Here we have 7 crystals of space group R3m, and the table gives their minimum direct gaps as we calculate them with PBE+D3(BJ) in SIESTA. Before these calculations, we relax the crystal structures with a different method, PBEsol. We don't compute the mean atomic mass. It follows directly from the chemical formula.

| crystal | minimum direct gap (eV) | mean atomic mass (u) |
|---|---|---|
| AlBAs2 | 0.63 | 47 |
| AlBP2 | 1.50 | 25 |
| AlBN2 | 3.97 | 16 |
| Al2GaIn2As5 | 0.40 | 73 |
| MgZnO2 | 1.85 | 30 |
| Ga5As2P3 | 1.18 | 59 |
| Zn5Se2S3 | 1.87 | 58 |

Of all these crystals, Al2GaIn2As5 shows the smallest minimum direct gap at 0.40 eV, while AlBN2 reaches 3.97 eV, the largest minimum direct gap here. When the minimum direct gap goes up, the mean atomic mass mostly goes down. Zn5Se2S3 breaks this: its minimum direct gap is 1.87 eV against 1.50 eV for AlBP2, so it has the larger minimum direct gap, yet its mean atomic mass of 58 u is higher than the 25 u of AlBP2. With 1.85 eV for MgZnO2 and 1.87 eV for Zn5Se2S3, the minimum direct gap barely differs, yet we get 30 u and 58 u for the mean atomic mass.